## Point defects in crystals that contain carbon, calculated substitution energy and distance to the site's neighbours

The table lists substitution energy and distance to the site's neighbours for 12 point defects in crystals that contain carbon, calculated with SevenNet-l3i5 in SevenNet.

| crystal | crystal structure | defect | substitution energy (eV) | mean distance to neighbours (Å) |
|---|---|---|---|---|
| Y2CN2O2 | P6_3/mmc | Si-doped, cell of 42 atoms | 2.070 | 1.58 |
| B3PC6N2 | P1 | O-doped, cell of 48 atoms | -0.745 | 1.77 |
| LaB5C | P4mm | Si-doped, cell of 28 atoms | 0.782 | 1.90 |
| SiC3 | P3m1 | In-doped, cell of 36 atoms | 3.963 | 2.14 |
| Si5SnC6 | P3m1 | In-doped, cell of 48 atoms | 0.458 | 2.16 |
| Si5C | P3m1 | Co-doped, cell of 24 atoms | 0.269 | 2.17 |
| Ti2SnC | P6_3/mmc | Nb-doped, +1.6% biaxial strain in the (0001) plane, cell of 32 atoms | 0.531 | 2.19 |
| HfNbCN | R3m | Ta-doped, cell of 28 atoms | -0.168 | 2.23 |
| Hf2TiCN2 | P-3m1 | Zr-doped, cell of 24 atoms | -0.024 | 2.25 |
| Ti3CN2 | P-3m1 | S-doped, cell of 24 atoms | 1.975 | 2.30 |
| Zr3CN2 | I4/mmm | B-doped, cell of 30 atoms | 2.030 | 2.36 |
| Ta6CN2 | P-31m | S-doped, cell of 27 atoms | 1.724 | 2.36 |

Substitution energy is highest for In-doped SiC3 (3.963 eV) and lowest for O-doped B3PC6N2 (-0.745 eV). Distance to the site's neighbours and substitution energy are not clearly related here. Distance to the site's neighbours is almost the same for In-doped SiC3 and In-doped Si5SnC6, 2.14 Å and 2.16 Å, while substitution energy differs clearly: 3.963 eV against 0.458 eV. Neutral defects only. Energies assume exchange of atoms with the pure elements.